### Calculated minimum optical phonon frequency, maximum zone-centre phonon frequency without LO shift and formation energy for crystals of space group P-6m2 that contain boron

For 6 crystals of space group P-6m2 that contain boron, we calculated the minimum optical phonon frequency, maximum zone-centre phonon frequency without LO shift and formation energy with PBEsol in VASP, and the results are collected below.

```
crystal   min. optical phonon at Γ (cm⁻¹)  max. phonon at Γ, no LO shift (cm⁻¹)  formation energy (eV/atom)
ScBN2                             −731.09                                849.53                       −0.24
InBN2                             −690.72                                812.20                        0.94
Na2AlBC2                           112.50                                949.13                        0.40
W2SiB                              149.05                                698.64                       −0.09
VReB4                              211.74                                780.24                       −0.41
CrFeB4                             271.27                                771.92                       −0.31
```

There is a general tendency here: where the minimum optical phonon frequency is higher, the maximum zone-centre phonon frequency without LO shift is usually lower. Comparing Na2AlBC2 and ScBN2 shows an exception. The minimum optical phonon frequency is higher for Na2AlBC2 (112.50 cm⁻¹) than for ScBN2 (−731.09 cm⁻¹). The maximum zone-centre phonon frequency without LO shift, however, is higher for Na2AlBC2 (949.13 cm⁻¹) than for ScBN2 (849.53 cm⁻¹). The minimum optical phonon frequency is highest for CrFeB4 and lowest for ScBN2, at 271.27 cm⁻¹ and −731.09 cm⁻¹ respectively. A negative entry in this phonon table marks an imaginary frequency, and a structure with one is not stable in the form given.